Screening results: distance to the site's neighbours and change in volume per atom for point defects in crystals that contain gallium

Here are 6 point defects in crystals that contain gallium with their distance to the site's neighbours and change in volume per atom. Every value was computed with GFN1-xTB, and the runs were done in tblite.

| crystal | crystal structure | defect | mean distance to neighbours (Å) | change in volume (%) |
|---|---|---|---|---|
| Ga2AsP | P-4m2 | 12.5% Si, +1% biaxial strain in the (001) plane | 2.333 | 0.446 |
| Al5GaAs2P4 | Cm | 12.5% C | 2.100 | -3.919 |
| Ga8SbAs7 | R3m | Zn-doped, cell of 48 atoms | 2.581 | 0.017 |
| Ga3AsP2 | Cm | 16.7% Hg | 2.660 | 3.602 |
| Ga5BAs6 | Pmm2 | Sb-doped, cell of 24 atoms | 2.632 | 1.699 |
| Ga6BiAs5 | Cm | Zn-doped, cell of 36 atoms | 2.591 | -0.416 |

Sorting the table by change in volume per atom shows that the distance to the site's neighbours mostly increases along with it, in the sense that a larger change in volume per atom tends to go with a larger distance to the site's neighbours. An exception to this trend shows up with Ga2AsP with 12.5% Si and Zn-doped Ga6BiAs5. Although Ga2AsP with 12.5% Si has the larger change in volume per atom of the two (0.446 % against -0.416 %), its distance to the site's neighbours is smaller, at 2.333 Å against 2.591 Å. Ga3AsP2 with 16.7% Hg stands out with the largest distance to the site's neighbours in the table (2.660 Å), and Al5GaAs2P4 with 12.5% C has the smallest distance to the site's neighbours (2.100 Å).